## Density and volume per atom computed for crystals of space group P3m1 that contain chlorine

Calculations with PBEsol in VASP give the density and volume per atom of the 19 crystals of space group P3m1 that contain chlorine shown in the table. The mean atomic mass follows from the formula alone and is not computed.

```
crystal        mean atomic mass (u)  density (g/cm³)  volume per atom (Å³)
Mg2AsCl                        39.7             2.89                  22.9
Ni2NCl                         41.7             5.42                  12.8
BeCdNCl                        42.7             4.13                  17.2
Zn2NCl                         45.1             4.54                  16.5
Ni2PCl                         46.0             5.19                  14.7
LiCuBrCl                       46.5             3.70                  20.9
NaAgCl2                        50.4             3.99                  21.0
Cu5AuCl6                       60.6             5.23                  19.2
CsTiTlCl6                      66.4             3.97                  27.8
FeNiSbCl                       67.9             6.77                  16.7
Cu2AuCl3                       71.7             6.02                  19.8
Ag2BrCl                        82.8             5.07                  27.1
Cd2AsCl                        83.8             4.84                  28.7
Zn2Hg2P2BrCl                   88.7             6.03                  24.4
Ag2ICl                         94.5             5.34                  29.4
Zn2Hg2As2BrCl                  99.6             6.30                  26.3
AgAuBrCl                      105.0             6.54                  26.7
Hg2PCl                        116.9             6.95                  27.9
Au2ICl                        139.1             8.00                  28.9
```

The density ranges from 2.89 g/cm³ for Mg2AsCl to 8.00 g/cm³ for Au2ICl. Crystals with a higher mean atomic mass tend to have a higher density as well. Compare CsTiTlCl6 and Ni2NCl: the mean atomic mass is 66.4 u for CsTiTlCl6 and 41.7 u for Ni2NCl, so CsTiTlCl6 has the higher mean atomic mass. Its density, however, is lower: 3.97 g/cm³ against 5.42 g/cm³. CsTiTlCl6 is less dense than Ni2NCl even though its atoms are heavier. The reason is the volume per atom, 27.8 Å³ for CsTiTlCl6 and 12.8 Å³ for Ni2NCl. Since density is mass over volume per atom, the larger volume decides the comparison. Split the table into the 4 crystals that contain gold and the rest. The mean density is 6.45 g/cm³ for the first group and 5.01 g/cm³ for the second.